The density and mean nearest-neighbour distance of 11 crystals that contain tin appear in the table that follows. They come from calculations with PET-OMat-S, carried out in UPET. Calculations of this sort leave open whether all of these crystals can be made. Some of them exist only on paper.

\begin{tabular}{lrrr}
\hline
crystal & structure & density (g/cm³) & mean nearest-neighbour distance (Å) \\
\hline
Pt6GeSn & P4/mmm & 17.5 & 2.8007 \\
FeCo2SnB & P4/mmm & 8.7 & 2.0943 \\
MnInNiSn & F-43m & 7.8 & 2.8788 \\
SnO2 & P4\_2/mnm & 6.6 & 2.0908 \\
SiGe3SnPb2C & Amm2 & 6.4 & 2.3765 \\
Ge5Sn2Pb & P3m1 & 5.7 & 2.5827 \\
SiSn & CsCl type & 5.7 & 3.0352 \\
CdSnSb2 & P-4m2 & 5.4 & 2.8515 \\
Si2GeSnC2 & Cm & 4.9 & 2.0308 \\
Si3Sn & Fm-3m & 4.6 & 2.8724 \\
Si5Sn7 & P3m1 & 4.6 & 2.6069 \\
\hline
\end{tabular}

Of all the crystals listed, SiSn has the largest mean nearest-neighbour distance (3.0352 Å) and Si2GeSnC2 the smallest (2.0308 Å). No clear tendency links the mean nearest-neighbour distances to the densities of these crystals.